Here are 9 point defects in crystals that contain gallium together with their defect formation energy and outward shift of the neighbours. These values are calculated, not measured: the method is SevenNet-0+D3(BJ), and the program is SevenNet.

```
crystal	crystal structure	defect	defect formation energy (eV)	mean outward shift of neighbours (Å)
ScAl2GaO6	R3	O vacancy (site 2 of 2), cell of 39 atoms	7.08	0.1
Al5GaP6	C222	P vacancy (next to 3 Al and 1 Ga), cell of 23 atoms	3.51	-0.3
Al4GaInAs2P4	C2	Al vacancy (site 4 of 4), cell of 47 atoms	2.64	-0.3
Ga8TeSe7	P3m1	Se vacancy (site 1 of 7), cell of 47 atoms	2.38	-0.2
AlGaInAs3	Imm2	Ga vacancy, cell of 29 atoms	2.06	-0.3
Ga2In2SeS3	P3m1	Se-on-Ga antisite (site 2 of 2), cell of 32 atoms	2.00	0.2
Ga2TeSe	P-6m2	Ga vacancy (next to 1 Ga and 3 Se), cell of 31 atoms	1.82	-0.5
GaSe	R3m	Se-on-Ga antisite (site 2 of 2), cell of 28 atoms	0.58	0.1
Al2GaIn2N5	R3m	Al-on-In antisite (site 1 of 2), cell of 30 atoms	-3.37	-0.2
```

If we sort the crystals by defect formation energy, the outward shift of the neighbours values come out in no recognisable order. If we sort by defect formation energy, the O vacancy in ScAl2GaO6 comes out on top with 7.08 eV and the Al-on-In antisite in Al2GaIn2N5 ends up last with -3.37 eV.

The defects are neutral, and their energies are for atoms exchanged with the pure elements.